# Values of longitudinal speed of sound, Young's modulus, transverse speed of sound and formation energy for crystals that contain strontium

The table below lists the longitudinal speed of sound, Young's modulus, transverse speed of sound and formation energy of 11 crystals that contain strontium, calculated with MACE-MPA-0 in MACE.

```
crystal     structure  longitudinal speed of sound (km/s)  Young's modulus (GPa)  transverse speed of sound (km/s)  formation energy (eV/atom)
Ba3SrI4O2          Cm                                2.69                   23.0                             1.347                       −2.33
SrTaZn4Sb4       P2/m                                3.43                   50.1                             1.582                       −0.10
Sr6GaN5      P6_3/mcm                                4.71                   70.0                             2.487                       −0.64
BaNa3Sr2P3       Amm2                                4.75                   63.7                             2.799                       −0.80
SrZrPd4Si4       P4mm                                4.83                   88.6                             2.177                       −0.72
Sr2CuTeO6       Fm-3m                                5.47                  120.3                             2.771                       −1.94
BaSrTa2O6      P4/mmm                                5.68                  187.9                             2.941                       −3.00
BaSr2Hf3O9     P4/mmm                                6.20                  244.6                             3.586                       −3.52
SrSc2HfO6      Pmc2_1                                6.45                  185.1                             3.429                       −3.49
BaSrZrSnO6     P4/nmm                                6.50                  209.4                             3.730                       −2.85
Sr2TiNbO6       Fm-3m                                7.39                  227.8                             4.111                       −3.12
```

Values of the formation energy extend from −0.10 eV/atom in the case of SrTaZn4Sb4 to −3.52 eV/atom in the case of BaSr2Hf3O9. A higher Young's modulus tends to go with a lower formation energy, although the relation is not strict. Compared with Ba3SrI4O2, Sr6GaN5 has a higher Young's modulus (70.0 GPa versus 23.0 GPa) but a higher formation energy (−0.64 eV/atom versus −2.33 eV/atom), contrary to the general pattern. Averaged over the 7 crystals that contain oxygen, the formation energy is −2.89 eV/atom. The remaining crystals give a mean of −0.57 eV/atom.